### Crystals of space group P31m that contain phosphorus: calculated lattice parameter a and density

For 7 crystals of space group P31m that contain phosphorus, the lattice parameter a and density were calculated with MACE-MPA-0+D3(BJ) using MACE, and the values are given below.

| crystal | a (Å) | density (g/cm³) |
|---|---|---|
| B6P5N | 5.388 | 2.984 |
| Al5InP6 | 6.755 | 2.856 |
| Al3Ga3SbAs3P2 | 6.935 | 4.246 |
| Al3Ga3Sb2As3P | 7.059 | 4.538 |
| AlGa2In3As3P3 | 7.064 | 4.718 |
| Al3In3Sb2AsP3 | 7.179 | 4.506 |
| In6SbAs2P3 | 7.431 | 5.196 |

For In6SbAs2P3 a lattice parameter a of 7.431 Å was obtained, the largest in the set, and for B6P5N one of 5.388 Å, the smallest. Where the lattice parameter a is larger, the density is mostly higher too.

An exception is found in Al5InP6 and B6P5N: the lattice parameter a of Al5InP6 is larger (6.755 Å against 5.388 Å), yet its density is lower (2.856 g/cm³ against 2.984 g/cm³). Averaged over the 4 crystals that contain antimony, the lattice parameter a is 7.151 Å, while the remaining crystals average 6.402 Å.